# Table of outward shift of the neighbours and maximum shift of a host atom for point defects in crystals that contain carbon

Below are the outward shift of the neighbours and maximum shift of a host atom of 11 point defects in crystals that contain carbon. All values were calculated with r2SCAN, using GPAW 26.7.0.

| crystal | crystal structure | defect | mean outward shift of neighbours (Å) | max. shift of a host atom (Å) |
|---|---|---|---|---|
| Ge3C | P-6m2 | Ge vacancy (site 3 of 3), cell of 31 atoms | -0.446 | 0.47 |
| Ge7C | P-43m | Ge vacancy (next to 4 Ge), cell of 31 atoms | -0.349 | 0.40 |
| Si2Ge3C | P3m1 | C vacancy, cell of 23 atoms | -0.236 | 1.31 |
| Si5C3 | P-43m | Si vacancy (next to 4 Si), cell of 31 atoms | -0.121 | 0.12 |
| LiC6 | P6/mmm | Li vacancy, cell of 41 atoms | -0.025 | 0.03 |
| NbC | rock salt | Nb vacancy, cell of 31 atoms | 0.025 | 0.07 |
| Nb2AsC | P6_3/mmc | As vacancy, cell of 31 atoms | 0.028 | 0.04 |
| Ta2VC3 | I4/mmm | V vacancy, cell of 29 atoms | 0.050 | 0.20 |
| Si5PbC6 | Pm | C vacancy (site 1 of 6), cell of 23 atoms | 0.187 | 0.56 |
| SiC | P3m1 | Si vacancy (site 2 of 5), cell of 39 atoms | 0.261 | 0.32 |
| Si4SnC5 | I-4 | Sn-on-C antisite (next to 4 Si), cell of 40 atoms | 0.385 | 0.39 |

The maximum shift of a host atom does not follow the outward shift of the neighbours in any evident way in this table. The 3 crystals that contain germanium have a mean outward shift of the neighbours of -0.344 Å. The others have a mean of 0.099 Å.